Below are the gap between filled and empty levels and defect formation energy of 8 point defects in crystals that contain selenium. Every value was computed with PBE+D3(BJ) using GPAW 26.7.0.

| crystal | crystal structure | defect | gap between filled and empty levels (eV) | defect formation energy (eV) |
|---|---|---|---|---|
| In2SeS | P-3m1 | In-on-S antisite, −1.5% biaxial strain in the (0001) plane, cell of 32 atoms | 0.0 | 3.13 |
| WTeSe | P-6m2 | W vacancy (next to 6 Te), cell of 23 atoms | 0.0 | 2.52 |
| W4Te3Se5 | P3m1 | Se-on-W antisite (site 4 of 4), cell of 36 atoms | 0.0 | 3.52 |
| ZrHfSe4 | P-3m1 | Hf-on-Zr antisite, cell of 24 atoms | 0.1 | 0.05 |
| BiSb3Te4Se2 | R3m | Te interstitial, cell of 31 atoms | 0.2 | 1.96 |
| HfSnSe2S2 | P2/m | S-on-Sn antisite, cell of 24 atoms | 0.3 | 2.31 |
| W2Mo2Se7S | P3m1 | S-on-Se antisite (site 2 of 7), cell of 36 atoms | 0.5 | −0.48 |
| W2Se3S | P3m1 | O interstitial, cell of 25 atoms | 0.7 | 0.11 |

Crystals with a higher defect formation energy mostly show a smaller gap between filled and empty levels, with some exceptions. This does not hold for the S-on-Sn antisite in HfSnSe2S2 and the Hf-on-Zr antisite in ZrHfSe4. The defect formation energy of the S-on-Sn antisite in HfSnSe2S2 is higher (2.31 eV against 0.05 eV), but its gap between filled and empty levels of 0.3 eV is larger than the 0.1 eV of the Hf-on-Zr antisite in ZrHfSe4. The mean defect formation energy is 2.67 eV for the 3 crystals that contain tellurium and 1.02 eV for all the others. The defect formation energy ranges from −0.48 eV for the S-on-Se antisite in W2Mo2Se7S up to 3.52 eV for the Se-on-W antisite in W4Te3Se5. All defects are taken as neutral, with energies referred to the pure elements for any atoms added or removed.